10 crystals of the WC type, elastic constant C33, shear modulus and Drude plasma energy. All values calculated with PBEsol in VASP.

\begin{tabular}{lrrr}
\hline
crystal & C33 (GPa) & shear modulus (GPa) & Drude plasma energy (eV) \\
\hline
VN & 952.24 & 280 & 1.77 \\
NbP & 413.66 & 121 & 2.27 \\
WSi & 424.79 & 118 & 3.83 \\
TaC & 785.97 & 147 & 5.59 \\
FeCo & 598.76 & 157 & 6.21 \\
AlNi & 334.97 & 77 & 6.21 \\
CoCu & 330.27 & 73 & 6.42 \\
AlAg & 197.61 & 36 & 6.78 \\
LiPt & 173.61 & 57 & 6.87 \\
CuAg & 224.63 & 42 & 8.60 \\
\hline
\end{tabular}

Drude plasma energy and elastic constant C33 tend to move in opposite directions: where Drude plasma energy is higher, elastic constant C33 is mostly lower. The tendency does not hold for TaC and NbP. Although the Drude plasma energy of TaC (5.59 eV) is higher than that of NbP (2.27 eV), its elastic constant C33 (785.97 GPa) is higher than that of NbP (413.66 GPa). Drude plasma energy: maximum 8.60 eV (CuAg), minimum 1.77 eV (VN).